Overview of volume per atom, formation energy and density for crystals of space group Cm

I've put the volume per atom, formation energy and density of 11 crystals of space group Cm into the table below. The figures come from PBE calculations run in VASP 6.6.1. Just to be clear, the mean atomic masses are not computed results but are simply derived from the formulae.

| crystal | volume per atom (Å³) | formation energy (eV/atom) | mean atomic mass (u) | density (g/cm³) |
|---|---|---|---|---|
| TiSnSe2S2 | 24.265 | -0.72 | 65 | 4.433 |
| Sc2Al2SiO8 | 11.168 | -3.00 | 23 | 3.431 |
| Mg10Al3Tl | 22.026 | 0.00 | 38 | 2.845 |
| Cd6Te4SeS | 33.305 | -0.49 | 108 | 5.384 |
| AlGa4Sb2As2P | 25.412 | -0.28 | 73 | 4.772 |
| Mg4Cd2Te3Se2S | 30.614 | -0.87 | 75 | 4.045 |
| NbVWO6 | 11.815 | -2.22 | 47 | 6.616 |
| YAl3P2N2 | 16.696 | -0.90 | 32 | 3.230 |
| GaIn3AsP3 | 25.696 | -0.25 | 73 | 4.702 |
| Si3Sn5C2 | 21.207 | 0.44 | 70 | 5.495 |
| AlB3AsPN2 | 15.395 | -0.14 | 24 | 2.607 |

The volume per atom ranges from 11.168 Å³ for Sc2Al2SiO8 up to 33.305 Å³ for Cd6Te4SeS. There is a general tendency for the volume per atom to be larger where the mean atomic mass is higher. The trend breaks down for NbVWO6 and YAl3P2N2. Although NbVWO6 has the higher mean atomic mass of the two (47 u and 32 u), its volume per atom is smaller than that of YAl3P2N2 (11.815 Å³ and 16.696 Å³). Split the table into the 3 crystals that contain selenium and the rest, and the mean volume per atom is 29.395 Å³ in the first group and 18.677 Å³ in the second.